None of the numbers below were measured. The mean nearest-neighbour distance, formation energy and minimum direct gap of these 13 crystals that contain barium were calculated with PBE in VASP.

```
crystal	mean nearest-neighbour distance (Å)	formation energy (eV/atom)	minimum direct gap (eV)
BaCaF4 (R-3m)	2.4474	-3.85	6.5
BaTiF6 (R-3)	1.9820	-3.66	4.9
BaCaHf2O6 (Fm-3m)	2.2487	-3.31	3.6
Ba2SrTi3O9 (Pm)	2.0616	-3.12	2.8
BaTa2Nb2O11 (R-3m)	1.9385	-2.81	2.6
BaTi2SnO6 (I4mm)	2.0019	-2.72	2.4
BaNb2V2O11 (R-3m)	1.8464	-2.71	2.2
Ba3SrI4O2 (Cm)	2.8972	-2.25	3.3
BaPbI2F2 (R-3m)	3.0131	-1.92	2.3
Ba2Sc3Au3O8 (R32)	2.1045	-1.83	0.4
Ba2S3 (I4_1md)	2.7283	-1.62	1.6
BaSiN2 (Cmce)	2.0195	-1.13	3.0
Ba2ZnBiSb (Ima2)	3.0698	-0.81	0.4
```

The 3 crystals that contain fluorine have a mean minimum direct gap of 4.6 eV, compared with 2.2 eV for the rest. There is a clear tendency here for a higher formation energy to come with a smaller minimum direct gap. Compare BaSiN2 with BaNb2V2O11. BaSiN2 has a higher formation energy, -1.13 eV/atom against -2.71 eV/atom, and still its minimum direct gap, at 3.0 eV, is larger than that of BaNb2V2O11, at 2.2 eV. Ba3SrI4O2 and BaTa2Nb2O11 break the pattern too: Ba3SrI4O2 has the higher formation energy (-2.25 eV/atom against -2.81 eV/atom), yet its minimum direct gap is larger than that of BaTa2Nb2O11 (3.3 eV against 2.6 eV).